### Crystals that contain aluminium, calculated effective electron mass, minimum direct gap and density

Calculations with PBEsol in Quantum ESPRESSO gave the effective electron mass, minimum direct gap and density shown here. The set covers 11 crystals that contain aluminium.

```
crystal           structure  electron mass (mₑ)  minimum direct gap (eV)  density (g/cm³)
AlP             zinc blende               0.315                    3.133              2.4
AlBN2                Pmc2_1               0.688                    4.539              3.4
Al5GaN6                P31m               0.288                    3.684              3.8
Al2SiGeO7                Cm               0.440                    3.667              3.8
MnAl2O4              spinel               0.371                    2.315              4.2
ScAlO3     cubic perovskite               0.593                    2.273              4.2
Al3GaSb4              I-42m               0.141                    0.958              4.6
AlGa2AsN2            C222_1               0.111                    0.893              5.2
Sc2AlInN4              Pmmm               0.271                    0.807              5.5
AlGaCu2O4              P2/m               0.566                    1.459              5.7
AlGaCu2O4             P-3m1               0.543                    2.151              5.7
```

The 5 crystals that contain gallium have a mean density of 5.0 g/cm³. The rest average 3.9 g/cm³. A higher density usually goes with a smaller minimum direct gap in this table. Compare AlGaCu2O4 (P-3m1) and AlGa2AsN2. AlGaCu2O4 (P-3m1) has the higher density, 5.7 g/cm³ against 5.2 g/cm³. Its minimum direct gap, 2.151 eV, is still larger than the 0.893 eV of AlGa2AsN2. One more exception concerns Al5GaN6 and AlP. The density is 3.8 g/cm³ for Al5GaN6 and 2.4 g/cm³ for AlP, so it is higher for Al5GaN6. The minimum direct gap is 3.684 eV for Al5GaN6 and 3.133 eV for AlP. So Al5GaN6 has the larger minimum direct gap here as well.